## Maximum shift of a host atom, outward shift of the neighbours and defect formation energy of point defects in crystals that contain scandium

For 14 point defects in crystals that contain scandium I calculated maximum shift of a host atom, outward shift of the neighbours and defect formation energy with r2SCAN. The runs were done in VASP, and the results are in the table.

```
crystal,crystal structure,defect,max. shift of a host atom (Å),mean outward shift of neighbours (Å),defect formation energy (eV)
YSc2AlN4,C2/m,"Sc vacancy, cell of 31 atoms",0.28,0.174,9.165
Y2ScAlO6,R-3,"Sc vacancy, cell of 39 atoms",0.40,0.128,13.781
Sc5Al3N8,C2/m,"Sc vacancy (site 2 of 3), cell of 31 atoms",0.15,0.122,9.168
YSc3Al2N6,P3m1,"Sc vacancy (site 2 of 3), cell of 47 atoms",0.12,0.101,9.956
Ba2ScTaO6,P4/mmm,"Ba vacancy, cell of 29 atoms",0.15,0.071,9.108
Sc5AlN6,P2/m,"N vacancy (site 3 of 4), cell of 23 atoms",0.13,0.062,3.998
ScAl2,cubic Laves,"Sc vacancy, cell of 23 atoms",0.12,0.015,2.514
Sc5Si3,P6_3/mcm,"Sc vacancy (15-fold site), cell of 31 atoms",0.16,0.012,2.207
YSc3In2N6,Amm2,"N vacancy (next to 2 In, 3 Sc and 1 Y), cell of 23 atoms",0.20,0.003,2.794
ScCd3,P6_3/mmc,"Cd-on-Sc antisite, cell of 24 atoms",0.09,-0.001,0.418
YSc2N3,P-3m1,"Sc-on-Y antisite, cell of 24 atoms",0.06,-0.058,-0.417
ScIr2,cubic Laves,"Ir-on-Sc antisite, cell of 24 atoms",0.21,-0.063,1.355
ScInSi2O7,C2,"O vacancy (site 1 of 4), cell of 32 atoms",0.61,-0.102,6.243
ScZrAgS4,Imma,"S vacancy (next to 1 Ag, 1 Sc and 2 Zr), cell of 27 atoms",1.84,-0.429,3.530
```

Crystals with a larger outward shift of the neighbours tend to have a higher defect formation energy as well, though not without exceptions. The tendency breaks for the Sc vacancy in Sc5Si3 and the O vacancy in ScInSi2O7. Although the outward shift of the neighbours of the Sc vacancy in Sc5Si3 (0.012 Å) is larger than that of the O vacancy in ScInSi2O7 (−0.102 Å), the defect formation energy of the Sc vacancy in Sc5Si3 (2.207 eV) is lower than that of the O vacancy in ScInSi2O7 (6.243 eV). Outward shift of the neighbours ranges from −0.429 Å for the S vacancy in ScZrAgS4 to 0.174 Å for the Sc vacancy in YSc2AlN4. The energies are for neutral defects, and atoms added or removed are exchanged with the pure elements.